Crystals that contain thallium: formation energy and band gap

The formation energy and band gap shown below were computed for 12 crystals that contain thallium using PBEsol in ABINIT. Note that the mean atomic mass is determined by the composition, not by the calculations.

```
crystal,formation energy (eV/atom),mean atomic mass (u),band gap (eV)
AlTlF4 (C2/c),-2.9714,51,4.380
AlTlF4 (I4/mcm),-2.9684,51,4.119
AlTlF4 (P4/mmm),-2.9645,51,4.153
NaTlGeF6 (F-43m),-2.4491,46,5.184
Cs2ScTlCl6 (Fm-3m),-1.9562,73,3.309
Rb2ScTlCl6 (Fm-3m),-1.8941,63,3.214
Tl4BrCl3 (Pm-3m),-0.9441,125,1.921
Tl3SbO3 (R3m),-0.7781,112,1.150
Ga3InTl2P6 (P-4m2),-0.1358,77,0.326
TlCdSbS (R3m),-0.1087,118,0.000
LiTlGe (half-Heusler),-0.1014,95,0.000
GaTlAsP (I-4m2),-0.0472,95,0.000
```

On the whole, the formation energy is lower where the band gap is larger, although the trend is not strict. Not every pair follows this pattern. Although NaTlGeF6 has a larger band gap than AlTlF4 (I4/mcm), 5.184 eV versus 4.119 eV, its formation energy of -2.4491 eV/atom is higher than that of AlTlF4 (I4/mcm), which is -2.9684 eV/atom. If we separate the 4 crystals that contain fluorine from the rest, their mean band gap is 4.459 eV, against 1.240 eV for the others.